Using WC in FLEUR, we calculated the band gaps of 9 crystals of space group C2/m that contain oxygen, and the results are listed below. For the record, PBEsol was used to relax the crystal structures before these values were calculated. Unlike the other columns, the mean atomic mass comes straight from the formula rather than from the calculations.

```
crystal     mean atomic mass (u)  band gap (eV)
MnCuO2                      37.6            0.0
Li3Co2CuO6                  24.9            0.0
TiIr3O8                     62.7            0.0
AlGa2Au3O6                  71.1            0.2
NaAgO2                      40.7            0.7
ScInCu2O4                   43.9            1.1
Zr2HfTiO8                   44.7            2.5
Mg3ZnO4                     25.3            3.2
LiNbO3                      29.6            3.6
```

For these crystals, band gap and mean atomic mass do not follow each other in any clear way.